Table of band gaps for crystals that contain germanium

We look at 12 crystals that contain germanium in this table. The band gaps were calculated with PBE0, using VASP. The crystal structures were relaxed beforehand with a different method, r2SCAN. Mean atomic mass comes straight from the chemical formula, not from the calculations.

\begin{tabular}{lrr}
\hline
crystal & band gap (eV) & mean atomic mass (u) \\
\hline
ZrSi2GeO8 (P3m1) & 6.6 & 29.00 \\
TiGeO4 (P312) & 6.4 & 30.75 \\
Si2GeSnO8 (Immm) & 5.3 & 31.29 \\
TiGe2O6 (C2) & 6.8 & 32.12 \\
GeO2 (P3\_221) & 6.2 & 34.88 \\
Zr2TiGeO8 (Cm) & 5.5 & 35.91 \\
TiPdGe (half-Heusler) & 1.6 & 75.64 \\
Cd2SiGeAs4 (I-4) & 1.5 & 78.15 \\
Ge7TeSe6 (C2/m) & 0.8 & 79.27 \\
ZrPdGe (half-Heusler) & 1.5 & 90.09 \\
Hg2GeSe4 (I-4) & 2.0 & 112.81 \\
HfPdGe (half-Heusler) & 1.4 & 119.18 \\
\hline
\end{tabular}

The band gap and the mean atomic mass mostly move in opposite directions here. Where the band gap is larger, the mean atomic mass is usually lower. Take Hg2GeSe4 and Cd2SiGeAs4. The band gap of Hg2GeSe4 is larger, 2.0 eV against 1.5 eV. But its mean atomic mass is higher, 112.81 u against 78.15 u. The mean band gap is 6.1 eV for the 6 crystals that contain oxygen. It is 1.5 eV for all the others. Calculations like these do not tell us whether all of these crystals can be made. Some exist only on paper.